## Films that contain magnesium compared by mean nearest-neighbour distance, surface energy and minimum direct gap

Here are 6 films that contain magnesium with their mean nearest-neighbour distance, surface energy and minimum direct gap. Every value comes from a PBEsol calculation in the unnamed code.

```
crystal,crystal structure,film,mean nearest-neighbour distance (Å),surface energy (J/m²),minimum direct gap (eV)
MgZn2N2(10-11),P-3m1,5.1 Å,2.065,1.056,0.29
Sr2MgSb2(100),Cmc2_1,4.7 Å,2.942,0.723,0.60
Mg2ZnCdSe4(100),I-42m,11.8 Å,2.447,1.062,0.66
MgZn2Cd2Te5(11-20),R3m,6.7 Å,2.662,0.308,1.78
Mg2CdSeS2(010),Cmc2_1,7.1 Å,2.416,0.474,2.49
MgCdSeS(11-20),P3m1,4.2 Å,2.430,0.384,2.77
```

As the surface energy goes up, the minimum direct gap mostly goes down. The trend fails for Mg2ZnCdSe4(100) and MgZn2N2(10-11). Mg2ZnCdSe4(100) leads in surface energy, 1.062 J/m² to 1.056 J/m², and yet its minimum direct gap of 0.66 eV is larger than the 0.29 eV of MgZn2N2(10-11). The largest minimum direct gap belongs to MgCdSeS(11-20), at 2.77 eV, and the smallest minimum direct gap to MgZn2N2(10-11), at 0.29 eV.